The table collects the calculated bulk modulus and volume per atom of 17 crystals of space group Immm, obtained with SevenNet-0 as implemented in SevenNet 0.13.0.

| crystal | bulk modulus (GPa) | volume per atom (Å³) |
|---|---|---|
| Ti4NbN5 | 289.8 | 9.92 |
| TiNb2C3 | 284.7 | 11.03 |
| Zr4TiN5 | 266.4 | 11.82 |
| Zr2Ti2CrN5 | 252.4 | 10.69 |
| Cr2MoB12 | 245.8 | 7.84 |
| HfSi2SnO8 | 244.7 | 10.24 |
| Sc4AlN5 | 211.8 | 10.90 |
| Sc4GaN5 | 206.4 | 11.12 |
| NiCu2Rh2 | 200.1 | 12.75 |
| YSc2Ga2N5 | 197.4 | 11.67 |
| ScHfB4 | 193.2 | 9.99 |
| LuTa2AlO8 | 178.9 | 11.80 |
| Sc2TaNbO8 | 178.8 | 12.29 |
| MnFeNi5Pt | 168.2 | 11.88 |
| Gd2TiN3 | 161.4 | 13.31 |
| Sr2MnO3 | 76.0 | 15.69 |
| Rb2MoAsP | 45.5 | 27.04 |

The highest bulk modulus in the table is found for Ti4NbN5 (289.8 GPa), and the lowest bulk modulus for Rb2MoAsP (45.5 GPa). An inverse relation between bulk modulus and volume per atom is seen: the crystals with a higher bulk modulus mostly show a smaller volume per atom. An exception to this tendency is provided by Zr4TiN5 and ScHfB4: Zr4TiN5 has the higher bulk modulus of the two (266.4 GPa against 193.2 GPa), yet its volume per atom (11.82 Å³) is larger than that of ScHfB4 (9.99 Å³).